### Computed volume per atom, elastic constant C12 and elastic constant C11 for crystals that contain iodine

The following table gives the volume per atom, elastic constant C12 and elastic constant C11 for 14 crystals that contain iodine. Every entry is the result of a PET-MAD-S 1.6+D3(BJ) calculation performed with UPET 0.3.1.

| crystal | volume per atom (Å³) | C12 (GPa) | C11 (GPa) |
|---|---|---|---|
| BiSbI6 (R3) | 41.55 | 6.96 | 24.4 |
| BiSbI6 (P312) | 41.67 | 7.22 | 25.9 |
| SbAsI6 (R3) | 38.78 | 7.23 | 28.9 |
| CaPb3I8 (P-3m1) | 41.94 | 8.16 | 28.9 |
| AuI (P4_2/ncm) | 31.60 | 11.60 | 34.9 |
| CsSnI3 (cubic perovskite) | 47.00 | 4.75 | 39.4 |
| ZnHgBiI (P3m1) | 34.93 | 25.26 | 45.0 |
| Mg3ZnI8 (P-3m1) | 33.16 | 15.08 | 52.2 |
| Ag4I3Cl (Pm-3m) | 26.70 | 28.86 | 66.1 |
| MgScS2I (I-4m2) | 26.38 | 39.50 | 66.4 |
| PTeI (P3m1) | 29.62 | 20.88 | 66.4 |
| SrCaI2F2 (R-3m) | 27.44 | 18.06 | 66.5 |
| HfPI (P3m1) | 27.05 | 17.06 | 96.8 |
| Zn2PI (R3m) | 25.04 | 33.37 | 102.7 |

No crystal in the table exceeds CsSnI3 in volume per atom (47.00 Å³), and none falls below Zn2PI (25.04 Å³). There is a tendency, though not a strict one, for the volume per atom to decrease as the elastic constant C12 increases. I note an exception in ZnHgBiI and HfPI. Although ZnHgBiI has a higher elastic constant C12 (25.26 GPa) than HfPI (17.06 GPa), its volume per atom of 34.93 Å³ is larger than the 27.05 Å³ found for HfPI. I have separated the 3 crystals that contain antimony from the rest. Their mean volume per atom is 40.67 Å³, against 31.90 Å³ for the others.